For 9 crystals of space group P-3m1 that contain nitrogen we computed the mean nearest-neighbour distance and formation energy at the PBEsol level in GPAW. The results are given in the following table.

```
crystal    mean nearest-neighbour distance (Å)  formation energy (eV/atom)
WMo3N4                                   2.149                      -0.543
HfW2N3                                   2.160                      -0.613
ZrHfMo4N6                                2.181                      -0.880
TiMo3N4                                  2.140                      -0.892
HfNb2N3                                  2.204                      -1.432
TiNb2N3                                  2.149                      -1.442
ZrNb2N3                                  2.204                      -1.459
ZrHf5C2N4                                2.259                      -1.604
LuSc2N3                                  2.264                      -2.011
```

The formation energy is highest for WMo3N4 (-0.543 eV/atom) and lowest for LuSc2N3 (-2.011 eV/atom). Crystals with a higher formation energy tend to have a smaller mean nearest-neighbour distance, though not in every case. For ZrHfMo4N6 against TiNb2N3 it works the other way: the higher formation energy belongs to ZrHfMo4N6 (-0.880 eV/atom against -1.442 eV/atom), but the mean nearest-neighbour distance of ZrHfMo4N6 is larger (2.181 Å against 2.149 Å). HfW2N3 is another exception: its formation energy is higher than that of TiMo3N4 (-0.613 eV/atom against -0.892 eV/atom), yet its mean nearest-neighbour distance is larger (2.160 Å against 2.140 Å).